Crystals of space group Cm: calculated density, effective electron mass, volume per atom and band gap

The following table gives calculated values of density, effective electron mass, volume per atom and band gap for 9 crystals of space group Cm. The calculations were carried out in SIESTA at the LDA level.

```
crystal	density (g/cm³)	electron mass (mₑ)	volume per atom (Å³)	band gap (eV)
Al3InSe4	4.194	0.378	25.32	1.019
Cd4TeS3	5.314	0.090	26.30	0.424
Sc2TaNbO8	5.127	1.006	13.27	3.229
CdPbSe2	7.964	0.193	24.89	0.458
Al2GaIn5As2P6	4.506	0.074	23.80	0.613
B4P3N	3.107	0.584	10.03	0.403
Al3GaSb3As	4.533	0.064	27.06	0.470
Zr2Si2SO7	4.479	1.652	11.82	2.695
Mg3ZnO4	3.850	0.313	10.91	2.259
```

At the upper end of the effective electron mass values stands Zr2Si2SO7 with 1.652 mₑ, and at the lower end stands Al3GaSb3As with 0.064 mₑ. A general tendency emerges from the data, in that a smaller effective electron mass is usually found in crystals with a larger volume per atom.

Not all crystals follow the trend, as Al3InSe4 and Al2GaIn5As2P6 show. The volume per atom is larger for Al3InSe4 (25.32 Å³ versus 23.80 Å³), but the effective electron mass of Al3InSe4, 0.378 mₑ, is larger than that of Al2GaIn5As2P6, 0.074 mₑ. Splitting the table into the 3 crystals that contain oxygen and the rest, we obtain mean effective electron mass values of 0.990 mₑ and 0.230 mₑ, respectively.

Band gaps calculated with LDA are usually smaller than measured ones.